For 16 crystals that contain magnesium, we calculated the density and band gap with PBE, using VASP. The results are collected in the table. You do not need a calculation for the mean atomic mass: it is determined by the formula alone.

| crystal | density (g/cm³) | mean atomic mass (u) | band gap (eV) |
|---|---|---|---|
| MgZnHg2O4 (Pmmm) | 8.881 | 69.36 | 0.00 |
| GdMgHgPt (F-43m) | 11.187 | 144.31 | 0.00 |
| MgZnCd2Se4 (Pm) | 4.758 | 78.80 | 1.00 |
| MgHg3S2O2 (P3m1) | 7.161 | 90.27 | 0.00 |
| LiMgP (P4/nmm) | 1.821 | 20.74 | 1.53 |
| Mg2Te3C2O3 (C2) | 3.439 | 50.34 | 1.24 |
| MgWO4 (P2/c) | 6.666 | 45.36 | 3.32 |
| Mg2Zn (P-62m) | 3.206 | 38.00 | 0.00 |
| Mg2Zn2AgAu (P-6m2) | 7.579 | 80.70 | 0.00 |
| MgZn2S3 (P3m1) | 3.285 | 41.87 | 2.23 |
| CaLi4MgSn2 (R-3m) | 3.436 | 41.20 | 0.00 |
| Mg2ZnAu3 (R-3m) | 10.490 | 117.48 | 0.00 |
| MgZnTeSe (P3m1) | 4.294 | 74.06 | 0.47 |
| MgZn3Cd3O7 (Cm) | 5.619 | 47.83 | 0.34 |
| BaMgTi2O6 (Amm2) | 4.505 | 35.34 | 2.82 |
| Mg2Ge3O8 (P6_3mc) | 4.719 | 30.35 | 2.53 |

If you compare the density and the mean atomic mass column, you will see that a higher density mostly goes with a higher mean atomic mass. Not every pair fits. Take MgWO4 (density 6.666 g/cm³, mean atomic mass 45.36 u) and MgZnTeSe (density 4.294 g/cm³, mean atomic mass 74.06 u): MgWO4 has the higher density, yet its mean atomic mass is lower.

Why is MgZnTeSe less dense than MgWO4 when its atoms are heavier? They take up more room: 28.6 Å³ per atom for MgZnTeSe and 11.3 Å³ for MgWO4. With density equal to mean atomic mass over volume per atom, this accounts for the difference. Among the crystals in the table, 3 contain mercury. Their mean density is 9.076 g/cm³, compared with 4.909 g/cm³ for all others. The highest density in the table belongs to GdMgHgPt and the lowest density to LiMgP.

As a rule, PBE gives band gaps smaller than those found in measurements.